**Results for crystals with the rock-salt structure, density and volume per atom**

Below are 8 crystals with the rock-salt structure with their density and volume per atom. The values were calculated with revPBE, using VASP 6.6.1. The mean atomic masses are taken from the formulas and were not calculated. Densities from revPBE are usually slightly too low, because its volumes are usually slightly larger than measured.

| crystal | density (g/cm³) | volume per atom (Å³) | mean atomic mass (u) |
|---|---|---|---|
| LaAs | 5.872 | 30.23 | 106.9 |
| HfN | 13.548 | 11.80 | 96.2 |
| ZrN | 7.119 | 12.27 | 52.6 |
| ZrC | 6.491 | 13.21 | 51.6 |
| VC | 5.731 | 9.12 | 31.5 |
| TiN | 5.271 | 9.75 | 30.9 |
| TiC | 4.814 | 10.33 | 29.9 |
| ScN | 4.177 | 11.72 | 29.5 |

As a tendency, a higher mean atomic mass goes with a higher density. Compare LaAs with ZrN: mean atomic mass 106.9 u against 52.6 u, density 5.872 g/cm³ against 7.119 g/cm³. The mean atomic mass of LaAs is higher, and still its density is lower. LaAs is less dense than ZrN because its volume per atom is larger, 30.23 Å³ against 12.27 Å³. This holds although its atoms are heavier, as density is mean atomic mass over volume per atom. Of the crystals in the table, HfN has the highest density, 13.548 g/cm³, and ScN the lowest density, 4.177 g/cm³.